**Change in volume per atom, substitution energy and distance to the site's neighbours for a set of sulfur-doped crystals**

This table contains change in volume per atom, substitution energy and distance to the site's neighbours of 7 sulfur-doped crystals. The values come from HSE06 calculations run in the unnamed plane-wave code.

| crystal | crystal structure | defect | change in volume (%) | substitution energy (eV) | mean distance to neighbours (Å) |
|---|---|---|---|---|---|
| HfB2 | P6/mmm | S-doped, cell of 54 atoms | 1.11 | 5.550 | 1.9840 |
| Ti8C5 | R-3m | S-doped, cell of 26 atoms | 2.67 | 0.349 | 2.2593 |
| TaC | rock salt | S-doped, cell of 54 atoms | 1.66 | 1.561 | 2.4427 |
| TiSe | NiAs type | S-doped, cell of 36 atoms | −0.61 | −0.611 | 2.4724 |
| La2BiO2 | I4/mmm | S-doped, cell of 25 atoms | 3.75 | 4.044 | 2.6388 |
| CdSe | rock salt | S-doped, cell of 54 atoms | −0.44 | −0.024 | 2.7771 |
| InAs | rock salt | S-doped, cell of 32 atoms | −0.37 | −1.338 | 2.8246 |

S-doped InAs has the largest distance to the site's neighbours, at 2.8246 Å. S-doped HfB2 has the smallest, at 1.9840 Å. Distance to the site's neighbours and substitution energy tend to move in opposite directions here. Crystals with a larger distance to the site's neighbours mostly show a lower substitution energy. Compared with S-doped Ti8C5, S-doped La2BiO2 has a larger distance to the site's neighbours (2.6388 Å against 2.2593 Å) but a higher substitution energy (4.044 eV against 0.349 eV), contrary to the tendency.

The energies below are for neutral defects and assume that atoms are exchanged with the pure elements.